Using VASP 6.6.1, the band gaps were calculated at the r2SCAN50 level for 14 crystals of three elements, and the values are summarised in the following table. All calculations were carried out on structures relaxed beforehand with r2SCAN. The mean atomic mass is not a calculated quantity but follows directly from the chemical formula.

```
crystal	structure	band gap (eV)	mean atomic mass (u)
Bi2TeO6	Cmce	5.745	71.3
Ga3In2P5	R3m	4.035	59.4
ScIn5N6	P-4m2	3.582	58.6
Ga4AsP3	P-43m	3.947	55.8
Ga3In2N5	R3m	4.014	50.9
MgCd2O3	P-3m1	5.194	49.5
ZrGeO4	I4_1/amd	9.944	38.0
ZnMoO4	I4_1/a	6.343	37.6
MgZn2O3	P-3m1	7.278	33.8
CaMoO4	I4_1/a	8.160	33.3
ZrSiO4	I4_1/amd	10.147	30.6
MgGeO3	Cmcm	8.360	29.0
ScAl5N6	P-4m2	6.788	22.0
MgCN2	P6_3/mmc	7.898	16.1
```

Of the crystals considered, ZrSiO4 has the largest band gap, at 10.147 eV, whereas ScIn5N6, at 3.582 eV, has the smallest. A higher mean atomic mass is, on the whole, accompanied by a smaller band gap.

This tendency is not without exceptions. ZrGeO4 has a higher mean atomic mass than ScAl5N6 (38.0 u against 22.0 u), yet its band gap is larger (9.944 eV against 6.788 eV). Bi2TeO6 and Ga4AsP3 likewise run against the trend, since Bi2TeO6 has the higher mean atomic mass (71.3 u against 55.8 u) but a larger band gap (5.745 eV against 3.947 eV). Crystals that contain indium, of which there are 3, show a mean band gap of 3.877 eV, against 7.255 eV for the rest of the table. Although their mean atomic masses are nearly equal, at 38.0 u for ZrGeO4 and 37.6 u for ZnMoO4, the two crystals differ markedly in band gap: 9.944 eV against 6.343 eV.